Maximum shift of a host atom and outward shift of the neighbours of point defects in crystals that contain tellurium from calculation

The table lists the maximum shift of a host atom and outward shift of the neighbours of 11 point defects in crystals that contain tellurium, calculated with SevenNet-l3i5 in SevenNet.

```json
[
  {"crystal": "Mo4Te4SeS3", "crystal structure": "–", "defect": "Mo vacancy (next to 3 S and 3 Te), sheet, cell of 35 atoms", "max. shift of a host atom (Å)": 0.140, "mean outward shift of neighbours (Å)": -0.012},
  {"crystal": "Fe2TeSO8F2", "crystal structure": "C2", "defect": "O vacancy (site 3 of 4), cell of 27 atoms", "max. shift of a host atom (Å)": 0.304, "mean outward shift of neighbours (Å)": -0.009},
  {"crystal": "MgCdTe2", "crystal structure": "R3m", "defect": "Te-on-Mg antisite, cell of 28 atoms", "max. shift of a host atom (Å)": 0.359, "mean outward shift of neighbours (Å)": 0.186},
  {"crystal": "Cd2TeSe", "crystal structure": "C222", "defect": "Te-on-Se antisite (site 2 of 2), cell of 24 atoms", "max. shift of a host atom (Å)": 0.133, "mean outward shift of neighbours (Å)": 0.123},
  {"crystal": "Pb3Te2S", "crystal structure": "I4/mmm", "defect": "Pb vacancy (next to 1 S and 5 Te), cell of 29 atoms", "max. shift of a host atom (Å)": 0.363, "mean outward shift of neighbours (Å)": -0.071},
  {"crystal": "ZnCd2Te3", "crystal structure": "P3m1", "defect": "Te vacancy (next to 4 Cd), cell of 23 atoms", "max. shift of a host atom (Å)": 1.275, "mean outward shift of neighbours (Å)": -0.012},
  {"crystal": "Pb5Te4Se", "crystal structure": "I4/mmm", "defect": "Pb-on-Te antisite (site 2 of 2), cell of 30 atoms", "max. shift of a host atom (Å)": 0.120, "mean outward shift of neighbours (Å)": 0.025},
  {"crystal": "Mg2Cd4TeS5", "crystal structure": "P3m1", "defect": "Cd-on-Te antisite, cell of 48 atoms", "max. shift of a host atom (Å)": 0.335, "mean outward shift of neighbours (Å)": 0.150},
  {"crystal": "GaSb3Te2Se4", "crystal structure": "–", "defect": "Sb-on-Te antisite (site 2 of 2), sheet, cell of 20 atoms", "max. shift of a host atom (Å)": 0.295, "mean outward shift of neighbours (Å)": -0.104},
  {"crystal": "Sb2Te2Se", "crystal structure": "–", "defect": "Sb-on-Se antisite, sheet, cell of 35 atoms", "max. shift of a host atom (Å)": 0.172, "mean outward shift of neighbours (Å)": -0.022},
  {"crystal": "MgTe", "crystal structure": "wurtzite", "defect": "Mg vacancy, cell of 35 atoms", "max. shift of a host atom (Å)": 0.239, "mean outward shift of neighbours (Å)": -0.232}
]
```

Values of the outward shift of the neighbours lie between -0.232 Å, for the Mg vacancy in MgTe, and 0.186 Å, for the Te-on-Mg antisite in MgCdTe2. In this table, the outward shift of the neighbours and the maximum shift of a host atom vary largely independently of each other. Averaged over the 4 crystals that contain cadmium, the outward shift of the neighbours is 0.112 Å, against -0.061 Å for the other crystals.